# Crystals that contain scandium: band gap and formation energy

This exercise uses 8 crystals that contain scandium. Their band gap and formation energy come from calculations with rev-vdW-DF2 in VASP 6.6.1.

```
crystal        structure  band gap (eV)  formation energy (eV/atom)
ScB5As6             Amm2           0.00                      0.4559
ScGe2BiSb2Te8        R3m           0.16                     -0.3139
ScGe2SbSe5          P3m1           0.59                     -0.6523
ScAuAsCl            P3m1           0.00                     -0.7138
ScInPI             P-6m2           0.00                     -0.7492
ScInPBr             P4mm           0.00                     -0.8080
Sc3BiTe4Se2          R3m           0.35                     -1.0771
Sc2TeSe2             R3m           0.27                     -1.5210
```

3 crystals in the table contain selenium. Their mean band gap is 0.40 eV. The other crystals have a mean band gap of 0.03 eV. In this table, knowing the formation energy does not tell us much about the band gap.